**The formation energy and Fermi velocity of crystals of space group I4mm from calculation**

The table that follows gives calculated values of formation energy and Fermi velocity for 8 crystals of space group I4mm. All calculations were run in SIESTA 5.4.2 with PBEsol.

```
crystal  formation energy (eV/atom)  mean Fermi velocity (×10⁵ m/s)
AlCoCu                        -0.21                             3.8
VAlMo                         -0.20                             2.8
ScVHg                         -0.19                             2.5
AlCuRu                        -0.15                             2.9
AlCuAg                        -0.12                            11.1
CrAlMo                        -0.08                             2.8
AlWMo                         -0.05                             3.5
CoNiPt                        -0.03                             3.2
```

Across these crystals, formation energy and Fermi velocity appear to vary independently of one another. The highest formation energy in the table, -0.03 eV/atom, belongs to CoNiPt, whereas AlCoCu has the lowest, -0.21 eV/atom.